Results for crystals of space group I4mm: band gaps

Calculations with PBE in the unnamed code have given us the band gaps of 8 crystals of space group I4mm, which are set out in the table below. We list the mean atomic mass only for reference, since it follows from the chemical formula and not from the calculations.

| crystal | band gap (eV) | mean atomic mass (u) |
|---|---|---|
| GaSb | 0.00 | 95.74 |
| HfH3F | 1.55 | 40.10 |
| AgCl | 1.22 | 71.66 |
| IrRuSi3 | 0.00 | 75.51 |
| InBi3O | 0.00 | 151.55 |
| GeSn3O4 | 0.74 | 61.59 |
| NbTlTe4 | 0.08 | 134.61 |
| HgTe | 0.00 | 164.09 |

The table suggests that a larger band gap goes, more often than not, with a lower mean atomic mass. Against this trend, NbTlTe4 combines a larger band gap than IrRuSi3 (0.08 eV versus 0.00 eV) with a mean atomic mass that is higher (134.61 u versus 75.51 u).